The table below lists the mean nearest-neighbour distance and surface energy of 11 films with (11-20) faces, calculated with SevenNet-0 in SevenNet 0.13.0.

| crystal | crystal structure | film | mean nearest-neighbour distance (Å) | surface energy (J/m²) |
|---|---|---|---|---|
| CdHg(11-20) | R-3m | 14.2 Å | 3.04 | 0.203 |
| Ga2InSb2As(11-20) | P3m1 | 8.6 Å | 2.59 | 0.374 |
| NaLuS2(11-20) | R-3m | 3.9 Å | 2.58 | 0.644 |
| NiCu(11-20) | WC type | 6.2 Å | 2.40 | 1.702 |
| TaN(11-20) | WC type | 4.4 Å | 2.11 | 2.116 |
| CaSi2(11-20) | R-3m | 7.6 Å | 2.61 | 0.776 |
| InN(11-20) | wurtzite | 5.3 Å | 2.11 | 1.209 |
| Ta2CS(11-20) | R-3m | 11.3 Å | 2.25 | 1.503 |
| Pb2SeS(11-20) | R-3m | 8.5 Å | 2.78 | 0.218 |
| Zr4AlPb(11-20) | P-6m2 | 7.5 Å | 2.94 | 1.114 |
| AlGaSbP(11-20) | R3m | 8.2 Å | 2.43 | 0.425 |

The surface energy ranges from 0.203 J/m² for CdHg(11-20) to 2.116 J/m² for TaN(11-20). On the whole, the mean nearest-neighbour distance is smaller where the surface energy is higher, though the tendency is not strict. The tendency does not hold for Zr4AlPb(11-20) and Ga2InSb2As(11-20). Although the surface energy of Zr4AlPb(11-20) is higher (1.114 J/m², compared with 0.374 J/m²), its mean nearest-neighbour distance of 2.94 Å is larger than the 2.59 Å of Ga2InSb2As(11-20). Another exception concerns NiCu(11-20) and InN(11-20). Of the two, NiCu(11-20) has the higher surface energy, 1.702 J/m² as opposed to 1.209 J/m². Its mean nearest-neighbour distance, however, is larger than that of InN(11-20), at 2.40 Å against 2.11 Å.